The table lists 14 point defects in crystals that contain tungsten with their density of states near the Fermi level and substitution energy. All values were calculated with PBEsol in the unnamed code.

```
crystal   crystal structure                      defect  DOS within 0.4 eV of the Fermi level (states/eV per atom)  substitution energy (eV)
Ta5W4Mo              P4/mmm  Mn-doped, cell of 40 atoms                                                       0.68                       0.8
Rh3W               P6_3/mmc  Ta-doped, cell of 24 atoms                                                       0.67                      -1.3
TaW2C                  R-3m  Bi-doped, cell of 28 atoms                                                       0.53                       1.6
WMo                    Pmm2  Zr-doped, cell of 32 atoms                                                       0.52                      -0.2
VWN2                   Imm2  Nb-doped, cell of 32 atoms                                                       0.47                       0.5
WMoN2                 P-3m1  Nb-doped, cell of 36 atoms                                                       0.44                      -1.6
W                     Pm-3n  Ta-doped, cell of 32 atoms                                                       0.43                       0.1
Ta2WMoC4               Amm2   S-doped, cell of 24 atoms                                                       0.43                      -1.2
Zr2W2C3                 R3m   P-doped, cell of 28 atoms                                                       0.41                       0.9
WMo7N8                 Pmm2  Ta-doped, cell of 32 atoms                                                       0.38                      -1.2
WP2                    C2/m  Se-doped, cell of 36 atoms                                                       0.31                       1.1
WMo3C4                 Imm2  Nb-doped, cell of 32 atoms                                                       0.24                       0.0
WSiGe                  Amm2  Ga-doped, cell of 24 atoms                                                       0.22                      -0.2
CrWSi4                 C2/m  Co-doped, cell of 36 atoms                                                       0.21                       1.1
```

Across these crystals, the density of states near the Fermi level says little about the substitution energy. The 3 crystals that contain tantalum have a mean density of states near the Fermi level of 0.55 states/eV per atom. The others have a mean of 0.39 states/eV per atom.

The defect energies are for neutral defects. Atoms are exchanged with the pure elements.